### Calculated minimum optical phonon frequency, volume per atom and formation energy for crystals of space group P4/mmm

Listed below are 8 crystals of space group P4/mmm together with their minimum optical phonon frequency, volume per atom and formation energy, each obtained from a PET-OMAD-S calculation in UPET.

```
crystal,min. optical phonon at Γ (cm⁻¹),volume per atom (Å³),formation energy (eV/atom)
TaNbB2,178.7,12.0,-0.61
YInN2,118.5,13.6,-0.82
Ti2Ru3Mo,109.7,14.2,-0.42
CdSnSe2,37.7,24.1,-0.45
VPt,176.1,13.8,-0.58
ScAlN2,191.4,9.9,-1.57
AlIn3,31.3,23.4,0.09
Hf2SiC,-43.9,15.5,-0.41
```

Crystals with a larger volume per atom tend, on the whole, to have a lower minimum optical phonon frequency. An exception is CdSnSe2 compared with Hf2SiC: although the volume per atom of CdSnSe2 is larger (24.1 Å³ against 15.5 Å³), its minimum optical phonon frequency is higher (37.7 cm⁻¹ against −43.9 cm⁻¹). In terms of minimum optical phonon frequency, ScAlN2 (191.4 cm⁻¹) and Hf2SiC (−43.9 cm⁻¹) mark the two ends of the range.

Where the table shows a negative frequency, the mode is in fact imaginary. This means the structure in question is not stable in its present form.